Results for crystals that contain molybdenum: formation energy, density and volume per atom

Calculations were carried out with VASP at the LAK level for 11 crystals that contain molybdenum. The formation energy, density and volume per atom obtained are listed below. The mean atomic mass was determined from the formula of each crystal, not from the calculations.

\begin{tabular}{lrrrr}
\hline
crystal & formation energy (eV/atom) & density (g/cm³) & mean atomic mass (u) & volume per atom (Å³) \\
\hline
Al5Mo (P6\_322) & -0.28 & 4.189 & 38 & 15.3 \\
Mo3Sn (Pm-3n) & 0.10 & 9.792 & 102 & 17.2 \\
Mo2Si3Ge (Amm2) & -0.27 & 6.880 & 58 & 14.0 \\
NbMo (Cmmm) & -0.07 & 8.894 & 94 & 17.6 \\
WMo3 (P4/mmm) & 0.00 & 12.030 & 118 & 16.3 \\
W3Mo2 (I4/mmm) & 0.00 & 15.218 & 149 & 16.2 \\
TiTa2Mo3 (P4/mmm) & -0.10 & 11.284 & 116 & 17.1 \\
TiW2MoSi5 (Cm) & -0.21 & 8.495 & 72 & 14.2 \\
Ta3Mo (Fm-3m) & -0.05 & 14.596 & 160 & 18.2 \\
ZrMoN2 (P-6m2) & -0.92 & 7.898 & 54 & 11.3 \\
Mo3P2 (P4/mbm) & -0.21 & 8.048 & 70 & 14.4 \\
\hline
\end{tabular}

The mean atomic mass and the density are found to rise together in most cases. Mo2Si3Ge goes against this: its mean atomic mass is higher than that of ZrMoN2 (58 u against 54 u), yet its density is lower (6.880 g/cm³ against 7.898 g/cm³). Heavier atoms and a lower density are both found for Mo2Si3Ge relative to ZrMoN2. The explanation lies in the room the atoms take up: a volume per atom of 14.0 Å³ is obtained for Mo2Si3Ge, compared with 11.3 Å³ for ZrMoN2. With density given by mean atomic mass over volume per atom, the volume difference determines the order. The extremes of the density are given by W3Mo2 with 15.218 g/cm³ at the upper end and by Al5Mo with 4.189 g/cm³ at the lower end. When the crystals are divided according to whether they contain tungsten, mean densities of 11.914 g/cm³ (for the 3 that do) and 8.948 g/cm³ (for the others) are found.